Listed here are 11 crystals of space group P2/m that contain carbon with their lattice parameter a and lattice parameter b. These are calculated values, obtained with r2SCAN in GPAW 26.7.0, not measurements.

| crystal | a (Å) | b (Å) |
|---|---|---|
| Hf2VC3 | 5.51 | 3.1931 |
| ZrTa7C8 | 5.50 | 3.1769 |
| TaNbW2C4 | 5.40 | 3.1238 |
| TiNbC2 | 5.39 | 3.1196 |
| Ti3TaNb2C6 | 5.39 | 3.1188 |
| Ti3Ta2NbC6 | 5.39 | 3.1168 |
| TiTaC2 | 5.39 | 3.1162 |
| Ti8CN3 | 4.97 | 3.0550 |
| CaAl2C2 | 4.24 | 3.1839 |
| CaGa2C2 | 4.23 | 3.2664 |
| CaIn2C2 | 4.10 | 3.5248 |

The largest lattice parameter a in the table belongs to Hf2VC3 (5.51 Å). The smallest lattice parameter a belongs to CaIn2C2 (4.10 Å). For these crystals the lattice parameter b and the lattice parameter a appear unrelated, at least in any way that is clear from the table. The values CaAl2C2 4.24 Å, CaGa2C2 4.23 Å, CaIn2C2 4.10 Å show the lattice parameter a decreasing steadily as one element is replaced by the next heavier member of its group.